Computed data for crystals of two elements: minimum optical phonon frequency, elastic constant C13 and elastic constant C12

The table lists the calculated minimum optical phonon frequency, elastic constant C13 and elastic constant C12 of 11 crystals of two elements, obtained with PBE in the unnamed plane-wave code.

```
crystal,min. optical phonon at Γ (cm⁻¹),C13 (GPa),C12 (GPa)
La2Pb (P6_3/mmc),20.62,26,40.98
Cr7Mo6 (R-3m),90.64,179,218.64
NbO2 (P4_2/mnm),112.18,166,231.80
Rh2O3 (R-3c),187.20,174,175.97
Si9Sn (I-4m2),71.02,52,28.05
WO3 (P6/mmm),-303.42,31,86.85
La2Ge (P6_3/mmc),49.59,31,53.72
Si9Ge (I-4m2),93.45,55,28.50
Al2Pt (I4/mmm),146.43,85,154.49
SiGe11 (P3m1),39.26,20,32.64
Ge11Sn (P3m1),34.24,20,33.71
```

The crystals with a higher elastic constant C13 mostly also have a higher minimum optical phonon frequency. Compared with Al2Pt, Cr7Mo6 has the higher elastic constant C13 (179 GPa against 85 GPa), yet its minimum optical phonon frequency is lower, at 90.64 cm⁻¹ against 146.43 cm⁻¹. The minimum optical phonon frequency ranges from -303.42 cm⁻¹ for WO3 to 187.20 cm⁻¹ for Rh2O3. Negative frequencies in the table denote imaginary modes, indicating that the structure is not stable in this form.